### Table of volumes per atom for crystals that contain hafnium

For 11 crystals that contain hafnium we computed the volumes per atom with PBE+D3(BJ) in GPAW 26.7.0, and the results are collected in the table. The mean atomic mass is not a calculated property here. It is taken straight from the composition given by the formula.

| crystal | volume per atom (Å³) | mean atomic mass (u) |
|---|---|---|
| HfF4 (P2/c) | 12.5 | 51 |
| HfTi4Se7S3 (P3m1) | 20.4 | 68 |
| ZrHfTeO3 (Pmm2) | 17.7 | 74 |
| HfGeSn3Se5S5 (P3m1) | 23.0 | 77 |
| HfMoTeS3 (P3m1) | 20.4 | 83 |
| HfTaSe2S2 (P3m1) | 21.3 | 97 |
| Hf3TiSe8 (C2/m) | 23.3 | 101 |
| Hf2TeSeS2 (P3m1) | 23.8 | 105 |
| Hf2WMoSe8 (Pmm2) | 21.6 | 106 |
| HfTiTe2Se2 (P2/m) | 24.5 | 107 |
| HfTeS (P3m1) | 25.2 | 113 |

The largest volume per atom belongs to HfTeS (25.2 Å³), the smallest volume per atom to HfF4 (12.5 Å³). A larger volume per atom is usually found in the crystals with a higher mean atomic mass, although not in every case. Compare HfTaSe2S2 with HfGeSn3Se5S5. Although HfTaSe2S2 has a higher mean atomic mass (97 u versus 77 u), its volume per atom is smaller (21.3 Å³ versus 23.0 Å³). Another exception appears when Hf2WMoSe8 is compared with Hf3TiSe8. Although Hf2WMoSe8 has the higher mean atomic mass of the two (106 u versus 101 u), its volume per atom of 21.6 Å³ is smaller than the value of 23.3 Å³ found for Hf3TiSe8.